For 11 crystals that contain oxygen, the maximum zone-centre phonon frequency without LO shift, volume per atom and density were computed at the SevenNet-0 level in SevenNet and are listed here.

| crystal | structure | max. phonon at Γ, no LO shift (cm⁻¹) | volume per atom (Å³) | density (g/cm³) |
|---|---|---|---|---|
| MgCu3O4 | Cm | 512.46 | 11.83 | 4.895 |
| MnSnBi2O6 | Cm | 585.09 | 15.34 | 7.441 |
| SrPbO3 | cubic perovskite | 568.56 | 15.79 | 7.212 |
| Zn2Al2O5 | P6_3/mmc | 691.81 | 10.58 | 4.618 |
| SrTi2PbO6 | Imm2 | 783.61 | 12.66 | 6.381 |
| TiSiO4 | P-42_1m | 851.80 | 9.32 | 4.157 |
| KLaCd2O4 | P4/mmm | 474.48 | 16.84 | 5.755 |
| Sr3Zr2HfO9 | Cmmm | 795.88 | 14.60 | 5.821 |
| YGaO3 | R-3c | 660.48 | 11.38 | 6.032 |
| BaSrZrPbO6 | Pmmm | 715.43 | 15.59 | 6.598 |
| Mg2ZnO3 | I4/mmm | 549.55 | 9.83 | 4.561 |

Crystals with a larger volume per atom mostly had a higher density as well, though not in every case. An exception to this was found in KLaCd2O4 compared with MnSnBi2O6: 16.84 Å³ against 15.34 Å³ for the volume per atom, which is larger for KLaCd2O4, but 5.755 g/cm³ against 7.441 g/cm³ for the density, which is lower for KLaCd2O4. We obtained density as mean atomic mass over volume per atom, taking u and Å³ and multiplying by 1.6605 to get g/cm³. For the 3 crystals that contain lead, the mean density came to 6.730 g/cm³, compared with 5.410 g/cm³ for the others.